Here are 11 point defects in crystals that contain chromium with their outward shift of the neighbours and maximum shift of a host atom, all calculated with PBEsol in the unnamed plane-wave code.

```
crystal	crystal structure	defect	mean outward shift of neighbours (Å)	max. shift of a host atom (Å)
Cr2F5	C2/c	Cr vacancy (6-fold site), cell of 27 atoms	0.264	0.944
Cr5P4I4	P3m1	Cr vacancy (site 1 of 3), cell of 25 atoms	0.629	0.743
CrCuS2	R3m	S-on-Cu antisite, cell of 28 atoms	0.141	0.335
Cr2FeO4	spinel	Cr vacancy, cell of 27 atoms	0.193	0.245
CrAgS2	R3m	Ag vacancy, −2% biaxial strain in the (0001) plane, cell of 27 atoms	-0.003	0.243
CrSi2	P6_422	Si-on-Cr antisite, cell of 27 atoms	0.027	0.201
Zr4CrN5	Immm	Zr vacancy (site 2 of 2), cell of 29 atoms	0.072	0.163
CrAl	P4/nmm	Al vacancy, cell of 31 atoms	-0.032	0.123
HfCr2	P6_3/mmc	Hf vacancy, cell of 35 atoms	-0.014	0.121
Nb2Cr2CN	P2_1/m	Cr vacancy (next to 1 C), cell of 23 atoms	-0.046	0.093
CrB	Cmcm	Cr vacancy, cell of 23 atoms	-0.044	0.054
```

Crystals with a larger maximum shift of a host atom mostly have a larger outward shift of the neighbours as well, though not without exception. Against this tendency, the Ag vacancy in CrAgS2 has a larger maximum shift of a host atom than the Zr vacancy in Zr4CrN5 (0.243 Å against 0.163 Å) and yet a smaller outward shift of the neighbours (-0.003 Å against 0.072 Å).